The table lists the shear modulus, formation energy, bulk modulus and mean nearest-neighbour distance of 11 crystals that contain gallium, calculated with PET-OMAD-S in UPET.

| crystal | structure | shear modulus (GPa) | formation energy (eV/atom) | bulk modulus (GPa) | mean nearest-neighbour distance (Å) |
|---|---|---|---|---|---|
| AlGaBi2 | P4/mmm | 10.47 | 0.155 | 49.1 | 3.219 |
| Ga2Se3 | R-3c | 16.18 | −0.398 | 72.0 | 2.530 |
| GaInSb2 | Cm | 22.33 | −0.089 | 43.6 | 2.694 |
| Al2Ga2In4Sb5As3 | Pm | 22.96 | −0.126 | 49.2 | 2.609 |
| Ga3In3SbAs2P3 | Cm | 28.31 | −0.182 | 59.0 | 2.474 |
| AlGaInAs3 | P1 | 30.95 | −0.302 | 60.5 | 2.482 |
| Al5Ga2Sb2As5 | R3m | 32.77 | −0.317 | 60.4 | 2.486 |
| GaB2SbN2 | Cm | 38.56 | −0.430 | 58.3 | 1.679 |
| Ti2GaB | P6_3/mmc | 62.16 | −0.441 | 111.3 | 2.338 |
| ScAl2GaIn2N6 | Cm | 72.29 | −0.862 | 162.1 | 1.961 |
| AlGa2In2N5 | C222_1 | 74.53 | −0.498 | 160.9 | 1.989 |

As a rule, the formation energy is lower where the bulk modulus is higher. AlGaInAs3 is an exception: its bulk modulus is higher than that of GaB2SbN2 (60.5 GPa against 58.3 GPa), yet its formation energy is higher (−0.302 eV/atom against −0.430 eV/atom).